### Calculated ionisation energy, electron affinity and minimum direct gap of films that contain oxygen

The table collects calculated ionisation energy, electron affinity and minimum direct gap for 15 films that contain oxygen. The method was PBE, and the program GPAW 26.7.0. All structures had first been relaxed with PBEsol, and the calculations were then done on them.

```
crystal,crystal structure,film,ionisation energy (eV),electron affinity (eV),minimum direct gap (eV)
TeO2(010),P2_12_12_1,7.4 Å,5.14,2.113,3.052
Nb2O5(010),Pmmn,19.3 Å,5.75,4.629,1.827
BAsO4(100),I-4,4.5 Å,6.43,3.596,2.921
ZrTiO4(100),I-4m2,9.7 Å,6.45,4.144,2.572
HfTiO4(100),Pmma,7.8 Å,6.73,4.281,2.873
Mg2SnO4(010),Pbam,14.7 Å,6.80,3.844,3.024
MgSnO3(11-20),R-3,7.9 Å,6.80,5.486,1.316
SnO2(001),rutile,6.4 Å,6.91,6.008,0.900
Ga2O3(0001),R-3c,13.4 Å,6.98,4.194,2.806
Na2SO4(001),Fddd,15.4 Å,6.99,2.064,4.940
Si5S2O8(001),–,"9 Å, S at the surface",7.06,4.127,2.972
LiGeBO4(100),I-4,11.3 Å,7.18,3.619,3.629
ZrSiO4(100),I-4m2,3.7 Å,7.31,3.526,4.068
CdSO4(100),Pmn2_1,6.5 Å,7.47,4.466,3.351
TiSiO4(100),Cmmm,12.5 Å,7.56,6.263,1.302
```

Knowing the ionisation energy of a crystal in this table tells us little about its minimum direct gap. Although SnO2(001) and Ga2O3(0001) are almost alike in ionisation energy (6.91 eV against 6.98 eV), they are clearly apart in minimum direct gap, with 0.900 eV and 2.806 eV.